Calculated values of mean nearest-neighbour distance and elastic constant C33 for a set of crystals that contain titanium

This table collects 13 crystals that contain titanium. Their mean nearest-neighbour distance and elastic constant C33 were calculated with MACE at the MACE-MPA-0 level.

| crystal | structure | mean nearest-neighbour distance (Å) | C33 (GPa) |
|---|---|---|---|
| TiO2 | P3_221 | 1.8275 | 58.4 |
| KTi2PC | P4mm | 2.2981 | 63.8 |
| RbTiCuN2 | P-4m2 | 2.2149 | 92.2 |
| La2TiPbO6 | R-3 | 2.1246 | 110.5 |
| TiAlCuAg | P4mm | 2.6533 | 145.8 |
| MgTi2Ga | I-4m2 | 2.8082 | 157.8 |
| Ti2AlGa | P4/mmm | 2.8093 | 179.9 |
| TiCu | P3m1 | 2.6585 | 196.7 |
| Ti3Co3SiGe2 | P-62m | 2.4461 | 237.0 |
| TiNi2SnO6 | R3 | 1.9882 | 259.2 |
| TiVGe2 | P4/mmm | 2.5267 | 301.7 |
| ZrTiMoN3 | P3m1 | 2.1761 | 346.6 |
| HfTi2N3 | I4/mmm | 2.0978 | 419.2 |

At the upper end of the elastic constant C33 range is HfTi2N3, with 419.2 GPa. At the lower end is TiO2, with 58.4 GPa. In this table, mean nearest-neighbour distance and elastic constant C33 do not appear to be related in any clear way. If you split the table, the 3 crystals that contain nitrogen come to a mean elastic constant C33 of 286.0 GPa, compared with 171.1 GPa for the rest.